Crystals of space group P4/mmm: maximum zone-centre phonon frequency without LO shift, shear modulus and elastic constant C33

Each row of the table is one of 17 crystals of space group P4/mmm, and the columns give its maximum zone-centre phonon frequency without LO shift, shear modulus and elastic constant C33. The numbers were calculated in MACE with MACE-MPA-0.

| crystal | max. phonon at Γ, no LO shift (cm⁻¹) | shear modulus (GPa) | C33 (GPa) |
|---|---|---|---|
| Y3Zn2Cu | 134.8 | 32.4 | 84.3 |
| Co2NiCu | 252.7 | 91.8 | 277.2 |
| V6PdPt | 246.0 | 59.4 | 237.5 |
| SrPbO2 | 225.0 | 40.1 | 162.1 |
| BaCaNb2O6 | 620.1 | 63.4 | 321.5 |
| Zn2Fe3Ni5 | 235.8 | 69.9 | 235.8 |
| MnCo2Ni2CuPt2 | 241.6 | 84.5 | 232.6 |
| VAlCo2 | 365.3 | 47.9 | 219.8 |
| Al6Ni5Rh | 359.2 | 77.1 | 235.8 |
| FeNi6Pt | 249.1 | 93.8 | 288.7 |
| SrHf2PbO6 | 768.8 | 90.3 | 320.0 |
| TiMoN2 | 423.7 | 79.7 | 534.4 |
| Co3NiCu4 | 248.8 | 67.3 | 197.0 |
| ZrZn2Ga | 208.6 | 72.5 | 182.2 |
| CaRu2PbO6 | 681.5 | 45.0 | 225.4 |
| Mn6ZnAlC2 | 611.0 | 89.0 | 278.8 |
| NbCr3N4 | 467.2 | 53.5 | 289.1 |

As a rule, the elastic constant C33 is higher where the maximum zone-centre phonon frequency without LO shift is higher. This is a tendency, not a strict law. CaRu2PbO6 and FeNi6Pt are an example where the tendency fails: the maximum zone-centre phonon frequency without LO shift of CaRu2PbO6 is higher (681.5 cm⁻¹ against 249.1 cm⁻¹), and still its elastic constant C33, 225.4 GPa, is lower than the 288.7 GPa found for FeNi6Pt.